This table holds calculated mean nearest-neighbour distance and elastic constant C44 for 14 crystals of the Cu3Au type. I ran the calculations in VASP at the r2SCAN level.

| crystal | mean nearest-neighbour distance (Å) | C44 (GPa) |
|---|---|---|
| FeCo3 | 2.50 | 134.4 |
| TiNi3 | 2.53 | 129.7 |
| Ni3Sn | 2.61 | 108.9 |
| Co3Au | 2.62 | 119.8 |
| MnPt3 | 2.77 | 120.2 |
| Ru3Sb | 2.77 | 89.5 |
| ScPd3 | 2.81 | 88.8 |
| ZrPd3 | 2.83 | 97.8 |
| Mn3Sn | 2.87 | 58.5 |
| ScGa3 | 2.88 | 38.4 |
| VAu3 | 2.89 | 37.6 |
| TaCd3 | 3.01 | 67.6 |
| CaCd3 | 3.26 | 25.9 |
| La3Pb | 3.59 | 26.1 |

In this table the highest elastic constant C44 belongs to FeCo3, with 134.4 GPa, and the lowest elastic constant C44 to CaCd3, with 25.9 GPa. Where the mean nearest-neighbour distance is larger, the elastic constant C44 tends to be lower. The tendency does not hold for MnPt3 and Ni3Sn. The mean nearest-neighbour distance of MnPt3 is larger (2.77 Å against 2.61 Å), but its elastic constant C44 (120.2 GPa) is higher than that of Ni3Sn (108.9 GPa). Compared with ScGa3, TaCd3 is also out of line. Its mean nearest-neighbour distance is larger (3.01 Å against 2.88 Å), whereas its elastic constant C44 is higher (67.6 GPa against 38.4 GPa).